The table below gives the maximum shift of a host atom, outward shift of the neighbours and defect formation energy of 10 point defects in crystals that contain germanium, calculated with PET-MAD-S 1.6 in UPET.

| crystal | crystal structure | defect | max. shift of a host atom (Å) | mean outward shift of neighbours (Å) | defect formation energy (eV) |
|---|---|---|---|---|---|
| Si3Ge2Sn3C4 | Cm | Sn vacancy (next to 4 C), cell of 35 atoms | 0.403 | 0.38 | 2.5 |
| Ba2SiGe | Amm2 | Ba vacancy (next to 8 Ba, 4 Ge and 3 Si), cell of 27 atoms | 0.192 | -0.03 | 2.1 |
| GeSn3 | P-4m2 | Ge vacancy, −1.6% biaxial strain in the (001) plane, cell of 31 atoms | 0.467 | -0.43 | 1.6 |
| Si7Ge | R3 | Si-on-Ge antisite, cell of 32 atoms | 0.055 | -0.04 | 1.6 |
| WGe2 | I4/mmm | Ge vacancy, cell of 47 atoms | 0.476 | -0.08 | 0.9 |
| Si3GeC2 | C222 | C vacancy (site 2 of 3), cell of 23 atoms | 0.340 | -0.01 | 0.9 |
| ZnGeP2 | I-42d | P-on-Ge antisite, cell of 32 atoms | 0.095 | -0.09 | 0.7 |
| Si2GeSnC2 | P3m1 | Ge-on-Si antisite (next to 4 C), cell of 24 atoms | 0.075 | 0.07 | 0.7 |
| Si2Ge3Sn | I-4m2 | Sn-on-Si antisite, +1% biaxial strain in the (001) plane, cell of 54 atoms | 0.188 | 0.17 | 0.1 |
| SiGeC | P3m1 | Si vacancy (3-fold site), cell of 23 atoms | 1.971 | 0.03 | -0.3 |

The maximum shift of a host atom and the outward shift of the neighbours do not appear to be related in any consistent way here. Of the crystals listed, the Si vacancy in SiGeC has the largest maximum shift of a host atom, at 1.971 Å, and the Si-on-Ge antisite in Si7Ge the smallest maximum shift of a host atom, at 0.055 Å. The Ge vacancy in GeSn3 and the Ge vacancy in WGe2 are practically level in maximum shift of a host atom, with 0.467 Å and 0.476 Å, yet their outward shift of the neighbours differs clearly, being -0.43 Å for the former and -0.08 Å for the latter.